I calculated the density, mean nearest-neighbour distance and maximum zone-centre phonon frequency without LO shift of 12 crystals of space group C2/m with MACE-MPA-0 in MACE 0.3.16. The results are in the table.

```
crystal      density (g/cm³)  mean nearest-neighbour distance (Å)  max. phonon at Γ, no LO shift (cm⁻¹)
Mg4HfSiO8               4.64                                1.922                                699.63
MgZn2Cd2S5              4.82                                2.559                                277.89
Co4NiSi10               4.89                                2.318                                362.38
MgZn2Cd2Se5             6.00                                2.693                                217.43
Ti3Pb2O8                6.21                                2.017                                650.63
MgZn2Cd2Te5             6.33                                2.891                                175.50
La2MnAlO6               6.33                                2.021                                611.97
Gd2AlGaO6               7.01                                2.020                                672.70
ThHf2O6                 8.47                                2.069                                668.81
InAuSb2                 8.85                                2.885                                127.37
Hf4SnO10               10.04                                2.195                                658.13
NiPtW2                 17.59                                2.702                                164.26
```

The maximum zone-centre phonon frequency without LO shift is highest for Mg4HfSiO8 (699.63 cm⁻¹) and lowest for InAuSb2 (127.37 cm⁻¹). As a tendency, a higher maximum zone-centre phonon frequency without LO shift goes with a smaller mean nearest-neighbour distance. Compare ThHf2O6 with Ti3Pb2O8: maximum zone-centre phonon frequency without LO shift 668.81 cm⁻¹ against 650.63 cm⁻¹, mean nearest-neighbour distance 2.069 Å against 2.017 Å. The maximum zone-centre phonon frequency without LO shift of ThHf2O6 is higher, and still its mean nearest-neighbour distance is larger.